Below are maximum atomic spin moment and volume per atom for 13 crystals of space group I4/mmm. The values come from PBE calculations run in VASP. PBE usually gives volumes slightly larger than measured, and so densities slightly too low.

\begin{tabular}{lrr}
\hline
crystal & max. spin moment of an atom (μB) & volume per atom (Å³) \\
\hline
Cr6Co16Si7 & 2.65 & 11.5 \\
Ta4Fe4Si7 & 0.00 & 13.1 \\
Nb4Ni4Si7 & 0.00 & 13.4 \\
ZrAl4Ga4Co4 & 0.00 & 13.9 \\
Ba3V2O7 & 0.92 & 14.0 \\
ZrMn4Al8 & 1.33 & 14.2 \\
ScAl8Fe4 & 1.42 & 14.2 \\
ScFeNiSi3 & 0.00 & 14.4 \\
TiAl2Ir & 0.94 & 14.8 \\
Ca2Mn6P5 & 1.91 & 14.9 \\
Sc2Hf2Co4Ge7 & 0.00 & 15.2 \\
Ba2Tl2CuO6 & 0.13 & 16.5 \\
YCo2Pb2 & 0.78 & 21.3 \\
\hline
\end{tabular}

Sorting by volume per atom does not bring out any clear order in maximum atomic spin moment. Similar volume per atom does not mean similar maximum atomic spin moment. For ZrMn4Al8 and ScFeNiSi3, the volume per atom is 14.2 Å³ and 14.4 Å³, the maximum atomic spin moment 1.33 μB and 0.00 μB.